**Results for crystals that contain antimony, elastic constant C12 and mean nearest-neighbour distance**

What follows is a table of elastic constant C12 and mean nearest-neighbour distance for 7 crystals that contain antimony, computed with PBE in VASP. Mean atomic mass in the table comes from the formula, not from the calculations.

| crystal | mean atomic mass (u) | C12 (GPa) | mean nearest-neighbour distance (Å) |
|---|---|---|---|
| Zr2Rh2BiSb (R3m) | 119.83 | 92.0 | 2.73 |
| Zr4Co4Sb3P (P-43m) | 83.07 | 76.0 | 2.58 |
| Al3GaSb3As (R3m) | 73.86 | 31.3 | 2.61 |
| GaIn3Sb4 (P-43m) | 112.65 | 28.7 | 2.78 |
| Si3Sb4 (I-43d) | 81.61 | 21.5 | 2.65 |
| SrCuSb (half-Heusler) | 90.98 | 20.1 | 2.95 |
| K2Mg2BiSb (P4mm) | 76.26 | 6.8 | 3.20 |

There is a tendency for mean nearest-neighbour distance and elastic constant C12 to move in opposite directions: where the mean nearest-neighbour distance is larger, the elastic constant C12 is usually lower. An exception shows up with Zr2Rh2BiSb, whose mean nearest-neighbour distance of 2.73 Å is larger than that of Al3GaSb3As (2.61 Å). Its elastic constant C12, 92.0 GPa, is nonetheless higher than the 31.3 GPa of Al3GaSb3As.